**Calculated ionisation energy, minimum direct gap and surface energy for films with (010) faces**

SIESTA was used with PBE for all entries. The table holds ionisation energy, minimum direct gap and surface energy. It covers 12 films with (010) faces.

<table>
<tr><th>crystal</th><th>crystal structure</th><th>film</th><th>ionisation energy (eV)</th><th>minimum direct gap (eV)</th><th>surface energy (J/m²)</th></tr>
<tr><td>SiO2(010)</td><td>Pna2_1</td><td>14.2 Å</td><td>8.1</td><td>3.9</td><td>1.93</td></tr>
<tr><td>TiO2(010)</td><td>Pbca</td><td>4.6 Å</td><td>7.9</td><td>3.4</td><td>0.70</td></tr>
<tr><td>LaSeBr(010)</td><td>Pnma</td><td>4.5 Å</td><td>6.0</td><td>2.8</td><td>0.15</td></tr>
<tr><td>ZnCdO2(010)</td><td>Pmc2_1</td><td>12.1 Å</td><td>5.3</td><td>0.6</td><td>0.89</td></tr>
<tr><td>La2ScInO6(010)</td><td>P2_1/c</td><td>11.5 Å</td><td>5.3</td><td>2.7</td><td>1.14</td></tr>
<tr><td>LiAg3Br4(010)</td><td>C2/m</td><td>6.1 Å</td><td>5.2</td><td>1.6</td><td>0.33</td></tr>
<tr><td>CuSbSe2(010)</td><td>Pnma</td><td>6.1 Å</td><td>5.0</td><td>1.0</td><td>0.29</td></tr>
<tr><td>Al2B2PN3(010)</td><td>Cm</td><td>5.4 Å</td><td>4.9</td><td>1.9</td><td>1.11</td></tr>
<tr><td>Na3Ag2F5(010)</td><td>Immm</td><td>7.3 Å</td><td>4.8</td><td>1.6</td><td>0.31</td></tr>
<tr><td>GaIn4Sb5(010)</td><td>Cm</td><td>9.3 Å</td><td>4.5</td><td>0.8</td><td>0.38</td></tr>
<tr><td>ScInN2(010)</td><td>Pmmn</td><td>9.1 Å</td><td>4.0</td><td>1.6</td><td>0.94</td></tr>
<tr><td>Sc3InN4(010)</td><td>C2/m</td><td>8.1 Å</td><td>3.5</td><td>0.4</td><td>2.45</td></tr>
</table>

The ionisation energy tends to follow the minimum direct gap. Crystals whose minimum direct gap is larger mostly have an ionisation energy that is higher. An exception is Na3Ag2F5(010) compared with ZnCdO2(010). Its minimum direct gap is larger: 1.6 eV versus 0.6 eV. Its ionisation energy is lower: 4.8 eV versus 5.3 eV. The same kind of exception appears with Al2B2PN3(010) and LiAg3Br4(010). Al2B2PN3(010) has the larger minimum direct gap of the two. It has 1.9 eV, and LiAg3Br4(010) has 1.6 eV. The ionisation energy of Al2B2PN3(010) is nonetheless lower. Al2B2PN3(010) has 4.9 eV, and LiAg3Br4(010) has 5.2 eV. Averages help here. The 4 crystals that contain oxygen reach a mean minimum direct gap of 2.6 eV. The rest give a mean of 1.5 eV.